The table below lists distance to the site's neighbours and change in volume per atom for 10 nitrogen-doped crystals that contain oxygen, calculated with LDA in the unnamed code.

| crystal | crystal structure | defect | mean distance to neighbours (Å) | change in volume (%) |
|---|---|---|---|---|
| ZrTi2Pb3O9 | Cm | N-doped, cell of 30 atoms | 2.119 | 0.197 |
| La2O3 | C2/m | N-doped, −2.4% biaxial strain in the (10-10) plane, cell of 40 atoms | 2.388 | 0.274 |
| LiNbO2 | P6_3/mmc | N-doped, cell of 32 atoms | 2.065 | 0.749 |
| SrTaNb2O6 | Amm2 | N-doped, cell of 30 atoms | 1.951 | 0.296 |
| LaYO3 | P-3m1 | N-doped, cell of 30 atoms | 2.256 | 0.568 |
| SiO2 | P4_2/mnm | N-doped, cell of 24 atoms | 1.786 | 0.871 |
| ZnO | wurtzite | N-doped, cell of 36 atoms | 1.902 | −0.080 |
| ZrO2 | P4_2/nmc | N-doped, cell of 24 atoms | 2.430 | 0.635 |
| Ba2IrO4 | I4/mmm | N-doped, cell of 35 atoms | 1.881 | 0.348 |
| In2O3 | Pbcn | N-doped, cell of 40 atoms | 2.207 | 0.388 |

Sorted by change in volume per atom, the distance to the site's neighbours values are scattered without a clear pattern. Of all entries, N-doped SiO2 has the largest change in volume per atom, at 0.871 %. N-doped ZnO has the smallest, at −0.080 %.